# Calculated elastic constant C33 and volume per atom of crystals of space group P-4m2 that contain selenium

This table collects 10 crystals of space group P-4m2 that contain selenium together with their elastic constant C33 and volume per atom. The values come from calculations with r2SCAN, run in VASP 6.6.1.

| crystal | C33 (GPa) | volume per atom (Å³) |
|---|---|---|
| CsKCdSe2 | 49 | 35.6 |
| CsKMgSe2 | 48 | 34.2 |
| Hg4Te3Se | 51 | 34.1 |
| Cd4Te3Se | 53 | 33.7 |
| HgCdSe2 | 61 | 29.3 |
| MgHgSe2 | 58 | 27.8 |
| TlCuSe2 | 66 | 25.8 |
| GaAgSe2 | 86 | 24.8 |
| InCuSe2 | 79 | 24.6 |
| Al3CuAs2Se2 | 105 | 22.2 |

The elastic constant C33 and the volume per atom tend to move in opposite directions: where the elastic constant C33 is higher, the volume per atom is mostly smaller. CsKCdSe2 and CsKMgSe2 go against this. With 49 GPa, CsKCdSe2 has the higher elastic constant C33 (for CsKMgSe2 it is 48 GPa), but the volume per atom of CsKCdSe2, 35.6 Å³, is larger than that of CsKMgSe2, 34.2 Å³.